## Point defects in crystals that contain zinc: maximum shift of a host atom and defect formation energy

For 8 point defects in crystals that contain zinc, the maximum shift of a host atom and defect formation energy were calculated with PET-OMat-S in UPET. The results are listed in the table below.

| crystal | crystal structure | defect | max. shift of a host atom (Å) | defect formation energy (eV) |
|---|---|---|---|---|
| Th3LaZn2 | Fmm2 | La vacancy, cell of 23 atoms | 0.183 | 2.164 |
| Zn3Te2Se | P3m1 | Se interstitial, cell of 25 atoms | 1.386 | 1.579 |
| Na2MgZnAs2 | P-4m2 | Na-on-Mg antisite, −2% biaxial strain in the (001) plane, cell of 24 atoms | 0.082 | 1.184 |
| MgZn5Te3S3 | P3m1 | Zn-on-Te antisite (site 1 of 3), cell of 36 atoms | 0.214 | 2.915 |
| Mg2ZnCdTe4 | P3m1 | Zn-on-Cd antisite, cell of 32 atoms | 0.139 | -0.012 |
| ZnSnBi2 | R3m | Sn vacancy, cell of 27 atoms | 1.215 | 1.188 |
| Zn6SeS5 | P3m1 | Zn vacancy (site 1 of 6), cell of 35 atoms | 0.100 | 3.748 |
| MgZn2S3 | R3m | Zn vacancy (site 2 of 4), cell of 35 atoms | 0.113 | 3.964 |

Here the maximum shift of a host atom and the defect formation energy do not vary together in any recognizable way. The mean maximum shift of a host atom is 0.137 Å for the 4 crystals that contain magnesium and 0.721 Å for all others. Of the crystals listed, the Se interstitial in Zn3Te2Se has the largest maximum shift of a host atom, 1.386 Å, and the Na-on-Mg antisite in Na2MgZnAs2 has the smallest, 0.082 Å. Energies of the defects refer to the neutral state and to exchange of atoms with the pure elements.